**Table of density, volume per atom and maximum atomic spin moment for crystals of space group Cm**

The table lists the density, volume per atom and maximum atomic spin moment of 18 crystals of space group Cm. All values come from calculations with PBE in Quantum ESPRESSO.

| crystal | density (g/cm³) | volume per atom (Å³) | max. spin moment of an atom (μB) |
|---|---|---|---|
| MnH4BrClO2 | 2.5 | 15.3 | 4.1 |
| MnZnCd2S4 | 4.2 | 23.5 | 4.1 |
| VMn2PO7 | 3.8 | 12.1 | 3.9 |
| MgMnSeO | 4.7 | 15.4 | 3.9 |
| MnSiCO | 4.1 | 11.3 | 3.6 |
| MnCoSO | 4.9 | 13.8 | 3.6 |
| MnFeAs2O6 | 4.4 | 13.4 | 3.6 |
| MnFeSb2O6 | 5.5 | 13.6 | 3.6 |
| MgZn2Cd2CoO6 | 5.4 | 13.6 | 2.5 |
| MgZnCd2Co2O6 | 5.4 | 13.6 | 2.4 |
| CoH4BrClO2 | 2.7 | 14.3 | 2.4 |
| MgCd2Co3O6 | 5.4 | 13.4 | 2.4 |
| FeCo2NiB2 | 8.0 | 8.8 | 2.1 |
| Ti2Nb3CrN6 | 7.0 | 10.1 | 2.0 |
| Co2CuRu | 9.8 | 12.0 | 1.8 |
| TiCrCN | 5.6 | 9.3 | 1.7 |
| Cu4SeSO10 | 4.2 | 13.0 | 0.4 |
| Ti2Nb3VN6 | 7.0 | 10.1 | 0.3 |

As a rule, the maximum atomic spin moment is larger where the volume per atom is larger, with some exceptions. Against the trend, the maximum atomic spin moment of CoH4BrClO2 is smaller than that of VMn2PO7, 2.4 μB against 3.9 μB, although its volume per atom is larger, 14.3 Å³ against 12.1 Å³. The tendency fails for MgZnCd2Co2O6 and MnSiCO too. Here MgZnCd2Co2O6 has the larger volume per atom, 13.6 Å³ against 11.3 Å³, but its maximum atomic spin moment (2.4 μB) is smaller than that of MnSiCO (3.6 μB).